**Calculated values of density and maximum zone-centre phonon frequency without LO shift for crystals of space group P2/m**

Using tblite 0.8.0, we computed the density and maximum zone-centre phonon frequency without LO shift of 10 crystals of space group P2/m at the GFN1-xTB level. The results are listed in the table.

\begin{tabular}{lrr}
\hline
crystal & density (g/cm³) & max. phonon at Γ, no LO shift (cm⁻¹) \\
\hline
TaW7 & 18.21 & 258.2 \\
Ge3Sn & 5.35 & 269.8 \\
NbMoS4 & 5.15 & 370.7 \\
SiGe3 & 4.31 & 383.9 \\
Ti7MoN8 & 6.10 & 439.4 \\
HfTi5N6 & 7.49 & 454.3 \\
HfTi7N8 & 7.02 & 456.5 \\
Si5Sn & 3.07 & 487.9 \\
Ti6CN5 & 5.49 & 541.2 \\
IrRu3O8 & 7.99 & 585.9 \\
\hline
\end{tabular}

No systematic correlation between the density and the maximum zone-centre phonon frequency without LO shift is apparent in these data.